**Values of lattice parameter a and density calculated for crystals of the Cu3Au type**

The table lists the lattice parameter a and density of 6 crystals of the Cu3Au type, calculated with rev-vdW-DF2 in Quantum ESPRESSO.

```
crystal,a (Å),density (g/cm³)
YIn3,4.59,7.42
InCd3,4.50,8.22
InAg3,4.19,9.89
AuPd3,3.97,13.73
YPt3,4.09,16.33
Au3Pd,4.07,17.19
```

The lattice parameter a broadly decreases as the density increases across the table. The trend does not hold for YPt3 relative to AuPd3. The density is higher for YPt3 (16.33 g/cm³) than for AuPd3 (13.73 g/cm³), while the lattice parameter a is larger for YPt3 (4.09 Å) than for AuPd3 (3.97 Å).